### Calculated values: density of states near the Fermi level and defect formation energy of point defects in crystals that contain tin

Calculation setup: PBE, code Quantum ESPRESSO. The table gives density of states near the Fermi level and defect formation energy for 8 point defects in crystals that contain tin.

| crystal | crystal structure | defect | DOS within 0.4 eV of the Fermi level (states/eV per atom) | defect formation energy (eV) |
|---|---|---|---|---|
| Ge7Sn | Pmm2 | Ge-on-Sn antisite, cell of 32 atoms | 0.059 | -0.16 |
| Zr4Hf3Sn | Pmm2 | Hf-on-Zr antisite (next to 5 Hf, 1 Sn and 6 Zr), cell of 32 atoms | 1.036 | 0.02 |
| GeSn | P3m1 | Ge vacancy (next to 3 Ge and 1 Sn), cell of 31 atoms | 0.276 | 0.74 |
| PtSn | NiAs type | Sn-on-Pt antisite, cell of 32 atoms | 0.414 | 0.99 |
| CdSnTe2 | Cmmm | Cd-on-Te antisite (site 2 of 4), cell of 24 atoms | 0.287 | 1.21 |
| Ge5Sn | P3m1 | Ge vacancy (site 5 of 5), cell of 23 atoms | 0.254 | 1.30 |
| SiGe4Sn3 | P3m1 | Ge vacancy (next to 3 Ge and 1 Si), cell of 31 atoms | 0.256 | 1.97 |
| Ti5SnN6 | C2/m | Sn-on-Ti antisite (site 2 of 3), cell of 24 atoms | 0.463 | 6.79 |

The defect formation energy of the Sn-on-Ti antisite in Ti5SnN6 is the highest in the set (6.79 eV), and that of the Ge-on-Sn antisite in Ge7Sn is the lowest (-0.16 eV). Density of states near the Fermi level and defect formation energy show no clear relation in this table.

For the defects: neutral charge state, with the pure elements as the reservoir for exchanged atoms.